Below are the work function and density of states near the Fermi level of 11 films with (110) faces. All values were calculated with RPBE using VASP. For the geometry, we relied on structures relaxed earlier with PBE.

\begin{tabular}{lrrrr}
\hline
crystal & crystal structure & film & work function (eV) & DOS within 0.2 eV of the Fermi level (states/eV per atom) \\
\hline
InTe(110) & rock salt & 20.0 Å & 4.21 & 0.52 \\
Ti2AlGa(110) & Pmmm & 6.9 Å & 4.17 & 1.16 \\
TiMoSi4(110) & F222 & 6.1 Å & 4.14 & 0.61 \\
ZrTiSi4(110) & F222 & 6.4 Å & 3.84 & 0.52 \\
ScN(110) & rock salt & 8.0 Å & 2.99 & 0.10 \\
Ni2SiGe(110) & Pmm2 & 4.6 Å & 4.63 & 0.40 \\
ZrHfCN(110) & P4/mmm & 9.2 Å & 2.81 & 0.20 \\
WMoN(110) & P2/m & 9.9 Å & 3.93 & 0.59 \\
MnAlAu2(110) & Heusler & 6.8 Å & 4.37 & 0.49 \\
AlRu(110) & CsCl type & 10.6 Å & 4.60 & 0.99 \\
Hf2CuPt(110) & P4/mmm & 4.7 Å & 3.87 & 1.33 \\
\hline
\end{tabular}

Across these crystals, the density of states near the Fermi level does not follow the work function in any obvious direction.